Calculated band gap and ionisation energy for films with (110) faces

Here are 13 films with (110) faces. For each I give the band gap and ionisation energy as I calculated them at the PBEsol level with Quantum ESPRESSO.

| crystal | crystal structure | film | band gap (eV) | ionisation energy (eV) |
|---|---|---|---|---|
| SiC(110) | zinc blende | 15.4 Å, H-capped | 1.563 | 5.07 |
| KF(110) | rock salt | 11.3 Å | 4.819 | 5.64 |
| MgSiN2(110) | I-42d | 6.5 Å | 2.362 | 5.29 |
| Sn(110) | diamond | 4.6 Å, H-capped | 1.329 | 4.89 |
| SiGe(110) | zinc blende | 7.8 Å, H-capped | 1.143 | 4.54 |
| SnPbSe2(110) | – | 9 Å, Sn at the surface | 0.850 | 4.94 |
| In2SbAs(110) | – | 9 Å, As at the surface | 0.631 | 4.73 |
| ZrTiO4(110) | C2/m | 3.6 Å | 3.697 | 7.60 |
| ZnO(110) | zinc blende | 8.1 Å | 1.232 | 6.01 |
| Ga2InP3(110) | Cmc2_1 | 7.7 Å | 1.760 | 5.54 |
| InAs(110) | – | 11 Å, As at the surface | 0.623 | 4.86 |
| Cu5Cl3F2(110) | – | 9 Å, F at the surface | 0.696 | 4.83 |
| Si(110) | C2/m | 6.5 Å, H-capped | 2.056 | 5.18 |

KF(110) comes out on top in band gap at 4.819 eV, while InAs(110) sits at the bottom with 0.623 eV. As far as I can see, ionisation energy and band gap tend to rise together here. An exception I noticed is ZnO(110): its ionisation energy of 6.01 eV is above the 5.18 eV of Si(110), but its band gap, 1.232 eV, is smaller than the 2.056 eV I get for Si(110). The same happens with InAs(110) and SiGe(110). The ionisation energy is 4.86 eV for InAs(110) and 4.54 eV for SiGe(110), so the ionisation energy of InAs(110) is higher, and still the band gap of InAs(110) (0.623 eV) is smaller than that of SiGe(110) (1.143 eV). Take KF(110) and Ga2InP3(110): the ionisation energy hardly differs (5.64 eV against 5.54 eV), while the band gap goes from 4.819 eV to 1.760 eV.